**Density of states near the Fermi level and defect formation energy of point defects in crystals that contain gold**

So we have 11 point defects in crystals that contain gold. For each, the table shows the density of states near the Fermi level and defect formation energy, calculated with PBEsol. The code was VASP.

| crystal | crystal structure | defect | DOS within 0.4 eV of the Fermi level (states/eV per atom) | defect formation energy (eV) |
|---|---|---|---|---|
| MgAu | CsCl type | Au-on-Mg antisite, cell of 32 atoms | 0.30 | 2.2 |
| Na4MgAu | I422 | Au vacancy, cell of 23 atoms | 0.41 | 1.3 |
| AuSn4 | C2/c | H interstitial, cell of 31 atoms | 0.39 | 0.6 |
| CaAu5 | F-43m | O interstitial, cell of 25 atoms | 0.27 | -0.4 |
| Na2Au | I4/mcm | Na vacancy, cell of 23 atoms | 0.31 | 0.8 |
| Cu3AuSn2Bi2 | P3m1 | Bi interstitial, cell of 33 atoms | 0.35 | 1.9 |
| MgAuSb | I-4m2 | Au vacancy, −2% biaxial strain in the (001) plane, cell of 23 atoms | 0.16 | 0.7 |
| NaLiAu2Ge2 | Imm2 | Au vacancy, cell of 23 atoms | 0.28 | 1.3 |
| Li4GaAu2As | R3m | Ga vacancy, cell of 31 atoms | 0.23 | 1.6 |
| CoAu5Sn6 | P-3m1 | Co interstitial, cell of 37 atoms | 0.47 | 0.0 |
| Au2PbP2 | Cmcm | P vacancy, cell of 29 atoms | 0.31 | 2.3 |

For the density of states near the Fermi level, the two ends are the Co interstitial in CoAu5Sn6 at 0.47 states/eV per atom and the Au vacancy in MgAuSb at 0.16 states/eV per atom. Sort by the density of states near the Fermi level and look at the defect formation energy. It jumps around. No clear relation.

We treat neutral defects only. Atoms are exchanged with the pure elements when we compute the energies.